## Table: maximum gap near the Fermi level, maximum shift of a host atom and defect formation energy of phosphorus interstitials in crystals that contain phosphorus

Below are 6 phosphorus interstitials in crystals that contain phosphorus. Their maximum gap near the Fermi level, maximum shift of a host atom and defect formation energy come from calculations with r2SCAN, run in the unnamed plane-wave code.

```
crystal     crystal structure                            defect  max. gap near the Fermi level (eV)  max. shift of a host atom (Å)  defect formation energy (eV)
Ga2In6As7P                 Pm  P interstitial, cell of 33 atoms                                 0.3                           1.27                           2.7
In4PN3                  P-43m  P interstitial, cell of 33 atoms                                 0.3                           1.16                           1.8
Ga4P3N                  P-4m2  P interstitial, cell of 33 atoms                                 0.5                           0.94                           1.3
GaP               zinc blende  P interstitial, cell of 33 atoms                                 1.0                           0.74                           5.5
Al4As3P                  Amm2  P interstitial, cell of 65 atoms                                 0.9                           1.09                           3.1
Ga4Sb2AsP                  Pm  P interstitial, cell of 33 atoms                                 0.3                           1.44                           2.1
```

Most crystals with a larger maximum gap near the Fermi level have a smaller maximum shift of a host atom. This is a tendency, not a strict rule. The P interstitial in Al4As3P and the P interstitial in Ga4P3N go against this tendency. The P interstitial in Al4As3P has the larger maximum gap near the Fermi level of the two (0.9 eV and 0.5 eV), but its maximum shift of a host atom of 1.09 Å is larger than that of the P interstitial in Ga4P3N, which is 0.94 Å. These defect energies are for neutral defects. The atoms that are added or removed are exchanged with the pure elements.